Below you find the volume per atom, formation energy, bulk modulus and maximum zone-centre phonon frequency without LO shift for 16 crystals of three elements. The numbers are calculated values. We used PET-OMat-S in UPET.

| crystal | structure | volume per atom (Å³) | formation energy (eV/atom) | bulk modulus (GPa) | max. phonon at Γ, no LO shift (cm⁻¹) |
|---|---|---|---|---|---|
| TaFe2B4 | Immm | 8.6 | -0.4953 | 261.9 | 810.23 |
| ScReC2 | P6_3/mmc | 10.9 | -0.3932 | 263.1 | 773.23 |
| Sc5In3N8 | Pmm2 | 12.1 | -1.1026 | 179.7 | 581.98 |
| HfTi2N3 | Immm | 10.4 | -1.7811 | 255.4 | 568.52 |
| Hf2Nb3N5 | R-3m | 11.3 | -1.3006 | 271.1 | 531.78 |
| CoPtSi2 | Pmm2 | 13.1 | -0.4863 | 190.8 | 388.14 |
| YAl8Co4 | I4/mmm | 14.3 | -0.5204 | 126.7 | 385.18 |
| NbNiSi4 | R-3m | 15.0 | -0.2783 | 138.7 | 380.23 |
| AlPtW6 | P-4m2 | 15.9 | -0.0144 | 260.3 | 334.38 |
| Mn2AlGa | Pmmm | 13.3 | -0.2283 | 125.1 | 319.14 |
| Ni9PdPt2 | Cmmm | 12.1 | -0.0423 | 199.9 | 260.06 |
| Mg3PbS4 | Pm-3m | 20.7 | -1.0550 | 64.0 | 249.77 |
| Mg10InPb | P-62m | 23.5 | -0.0272 | 34.0 | 218.99 |
| CaMn3Te4 | P-3m1 | 25.8 | -0.4663 | 37.3 | 205.76 |
| FePd6Sb | P4/mmm | 15.7 | -0.2417 | 149.1 | 202.43 |
| Ta2PtW | P4/mmm | 17.0 | -0.2807 | 235.7 | 182.66 |

Compare the bulk modulus with the volume per atom. On the whole, a higher bulk modulus comes with a smaller volume per atom. AlPtW6 and Sc5In3N8 break the pattern. AlPtW6 has the higher bulk modulus, at 260.3 GPa against 179.7 GPa. Its volume per atom, 15.9 Å³, is larger than the 12.1 Å³ of Sc5In3N8.

The 3 crystals that contain nitrogen have a mean bulk modulus of 235.4 GPa. For the others the mean is 160.5 GPa. Of all crystals here, Hf2Nb3N5 has the highest bulk modulus: 271.1 GPa. Mg10InPb has the lowest bulk modulus: 34.0 GPa.